Here we have 7 crystals that contain magnesium, and for each one the band gap and maximum zone-centre phonon frequency without LO shift were calculated with PBEsol, using VASP. Usually the band gaps that PBEsol gives are smaller than the measured gaps.

| crystal | structure | band gap (eV) | max. phonon at Γ, no LO shift (cm⁻¹) |
|---|---|---|---|
| Mg3CdF8 | Pmmm | 4.776 | 566 |
| Mg3Cd2O5 | R-3m | 1.734 | 594 |
| MgZnTe2 | P-4m2 | 1.528 | 274 |
| MgZn3O4 | Pmmm | 1.237 | 504 |
| LuMgCuAs2 | P3m1 | 0.186 | 319 |
| LiMg7 | P-6m2 | 0.000 | 288 |
| MgNi3B | Pm-3m | 0.000 | 667 |

If you try to line up the maximum zone-centre phonon frequencies without LO shift against the band gaps, no clear pattern comes out for these crystals.